Calculated values of formation energy, linear thermal expansion coefficient at 300 K, transverse speed of sound and volume per atom are given below for 7 crystals of space group P-4m2 that contain tin. All were obtained with PBEsol using VASP.

```
crystal     formation energy (eV/atom)  linear thermal expansion at 300 K (×10⁻⁶/K)  transverse speed of sound (km/s)  volume per atom (Å³)
SiSnC2                            0.34                                            3                              4.71                12.882
Si5Sn3                            0.14                                            4                              3.16                25.034
GeSnPb2                           0.25                                            4                              1.49                34.765
SiGe2Sn                           0.06                                            5                              2.85                24.620
Ge2SnPb                           0.16                                            6                              1.89                30.035
Ge3Sn                             0.04                                            6                              2.60                25.647
Mg2Cu2SnSb                       -0.25                                           16                              2.69                19.388
```

The formation energy is mostly lower where the linear thermal expansion coefficient at 300 K is larger. This tendency is not followed by Ge2SnPb and SiGe2Sn. Although Ge2SnPb has the larger linear thermal expansion coefficient at 300 K (6 ×10⁻⁶/K against 5 ×10⁻⁶/K), its formation energy is higher (0.16 eV/atom against 0.06 eV/atom). A mean linear thermal expansion coefficient at 300 K of 4 ×10⁻⁶/K is found for the 3 crystals that contain silicon, compared with 8 ×10⁻⁶/K for the remainder. Among the crystals listed, Mg2Cu2SnSb has the largest linear thermal expansion coefficient at 300 K, at 16 ×10⁻⁶/K, and SiSnC2 the smallest, at 3 ×10⁻⁶/K.